## Results for crystals with the cubic Laves structure: density, lattice parameter a and density of states near the Fermi level

Listed below are 11 crystals with the cubic Laves structure together with their density, lattice parameter a and density of states near the Fermi level, as calculated with SCAN using VASP. The column with the mean atomic mass is derived from the formula and not from any calculation.

```
crystal  density (g/cm³)  a (Å)  mean atomic mass (u)  DOS within 0.2 eV of the Fermi level (states/eV per atom)
ZrV2                 6.6  7.311                 64.37                                                       1.92
LaRu2               10.1  7.649                113.68                                                       1.17
NbW2                14.9  7.437                153.53                                                       1.06
LaMg2                3.7  8.748                 62.51                                                       0.80
CaPt2               13.3  7.553                143.41                                                       0.67
LaAl2                4.8  8.122                 64.29                                                       0.57
CaPd2                7.5  7.635                 84.31                                                       0.52
ZrW2                14.0  7.585                152.97                                                       0.43
CaAl2                2.5  7.977                 31.35                                                       0.43
HfW2                17.0  7.528                182.06                                                       0.41
MgAl2                2.3  7.631                 26.09                                                       0.33
```

With 1.92 states/eV per atom, the density of states near the Fermi level of ZrV2 is the highest in the table. That of MgAl2, 0.33 states/eV per atom, is the lowest. The values in the table reveal no clear connection between lattice parameter a and density of states near the Fermi level.